## Density, volume per atom and formation energy, crystals of four elements

The density, volume per atom and formation energy of 9 crystals of four elements were calculated with PBEsol, using GPAW 26.7.0, and are given in the table.

| crystal | density (g/cm³) | volume per atom (Å³) | formation energy (eV/atom) |
|---|---|---|---|
| V2SnPbH2 (Pmm2) | 9.19 | 12.9 | 0.0528 |
| GeSnAsP (Cm) | 5.95 | 20.7 | -0.0168 |
| Cr6AlSiC4 (P-6m2) | 5.80 | 9.9 | -0.1212 |
| GaInSbAs (Pmm2) | 5.57 | 28.4 | -0.1443 |
| AlIn3Sb2As2 (Fmm2) | 5.35 | 29.7 | -0.1525 |
| Cs2NaTaS4 (Fddd) | 3.59 | 34.6 | -1.2407 |
| Hf2Nb3CN4 (Immm) | 10.62 | 11.0 | -1.3362 |
| Sr2MgWO6 (Fm-3m) | 6.46 | 12.3 | -2.8233 |
| SrCaNb2O6 (Imm2) | 5.43 | 12.5 | -2.9141 |

Crystals with a higher density mostly have a smaller volume per atom, with some exceptions. V2SnPbH2 and Cr6AlSiC4 go against this: V2SnPbH2 has the higher density (9.19 g/cm³ against 5.80 g/cm³) but the larger volume per atom (12.9 Å³ against 9.9 Å³).

V2SnPbH2 is denser than Cr6AlSiC4 despite its larger volume per atom. Its atoms are heavier on average: 71.6 u against 34.6 u. GeSnAsP is another exception: its density is higher than that of SrCaNb2O6 (5.95 g/cm³ against 5.43 g/cm³), yet its volume per atom is larger (20.7 Å³ against 12.5 Å³). GeSnAsP has the larger volume per atom but is denser than SrCaNb2O6, because its atoms are heavier on average (74.3 u against 41.0 u).